## Values of change in volume per atom and density of states near the Fermi level for chlorine-doped crystals

The following table covers 13 chlorine-doped crystals. It shows their calculated change in volume per atom and density of states near the Fermi level, obtained with PBE+D3(BJ) in the unnamed code.

```
crystal,crystal structure,defect,change in volume (%),DOS within 0.4 eV of the Fermi level (states/eV per atom)
TiTaMo2S8,Pmm2,"Cl-doped, cell of 48 atoms",0.536,0.473
ZrVS4,P-6m2,"Cl-doped, +1% biaxial strain in the (0001) plane, cell of 24 atoms",0.539,0.470
HfTaTeSe3,Pm,"Cl-doped, cell of 24 atoms",-0.331,0.447
VMoS4,P-6m2,"Cl-doped, cell of 24 atoms",-1.391,0.416
NbWS4,P-6m2,"Cl-doped, cell of 24 atoms",-1.347,0.380
WMo3Te7S,Pm,"Cl-doped, cell of 48 atoms",0.634,0.342
Ta2WMoS8,Cm,"Cl-doped, cell of 24 atoms",0.004,0.336
TaSnSe2S2,Pm,"Cl-doped, cell of 24 atoms",1.853,0.315
Sn4Te3Se2S3,Pm,"Cl-doped, cell of 24 atoms",0.760,0.282
Pt5Se8S2,P-3m1,"Cl-doped, cell of 60 atoms",0.365,0.259
Hf2Te2SeS,Cm,"Cl-doped, cell of 24 atoms",0.139,0.240
Sb4As3Br3,C2/m,"Cl-doped, cell of 30 atoms",-0.495,0.193
TaW3Te2S6,P3m1,"Cl-doped, cell of 36 atoms",-0.114,0.160
```

Of all the crystals here, Cl-doped TaSnSe2S2 has the largest change in volume per atom, with 1.853 %. The smallest change in volume per atom is found for Cl-doped VMoS4, with -1.391 %. We find no clear trend connecting change in volume per atom and density of states near the Fermi level for these crystals.